**Crystals of three elements: formation energy, density of states near the Fermi level, mean nearest-neighbour distance and density**

We consider here 16 crystals of three elements, whose formation energy, density of states near the Fermi level, mean nearest-neighbour distance and density were computed with LDA in CP2K and are listed in the table that follows.

| crystal | structure | formation energy (eV/atom) | DOS within 0.2 eV of the Fermi level (states/eV per atom) | mean nearest-neighbour distance (Å) | density (g/cm³) |
|---|---|---|---|---|---|
| ZnNiSb | half-Heusler | −0.19 | 0.37 | 2.5161 | 8.3 |
| ZnPbTe2 | R-3m | −0.24 | 0.24 | 2.9285 | 8.2 |
| Hg2TeS | R3m | −0.17 | 0.08 | 2.5910 | 8.0 |
| Cd4SnTe5 | R-3m | −0.28 | 0.19 | 2.9813 | 7.4 |
| Zr6CN3 | R3 | −1.56 | 0.59 | 2.2374 | 7.1 |
| CuBiSe2 | R3m | −0.04 | 0.42 | 2.4960 | 7.0 |
| ZrCo2Si2 | I4/mmm | −0.86 | 0.50 | 2.3301 | 6.9 |
| ZrTiN2 | P-6m2 | −2.13 | 0.26 | 2.1581 | 6.7 |
| MoPBr | P-6m2 | −0.14 | 0.84 | 2.5185 | 6.5 |
| Al2GaNi2 | P3m1 | −0.60 | 0.26 | 2.3832 | 6.2 |
| Sn2CS2 | I4/mmm | 0.53 | 0.27 | 2.3537 | 6.0 |
| AlGaCu | Pmmm | −0.03 | 0.31 | 2.4682 | 5.7 |
| B2TeC | P3m1 | 0.85 | 0.16 | 1.7912 | 5.5 |
| HgPbF6 | P4/mmm | −1.72 | 0.12 | 2.0857 | 5.5 |
| Ca2AlSb | Amm2 | −0.67 | 0.70 | 2.9475 | 3.5 |
| Al4GeC2 | R3m | 0.16 | 0.25 | 2.0939 | 3.5 |

Knowing the density of a crystal in this set would tell one little about its formation energy. A mean formation energy of −1.52 eV/atom is found for the 3 crystals that contain zirconium, and one of −0.20 eV/atom for the remaining crystals. The extremes of formation energy are found in B2TeC (0.85 eV/atom) and ZrTiN2 (−2.13 eV/atom). Consider Zr6CN3 and CuBiSe2. Their densities are nearly equal, 7.1 g/cm³ against 7.0 g/cm³, whereas their formation energies, −1.56 eV/atom against −0.04 eV/atom, are not.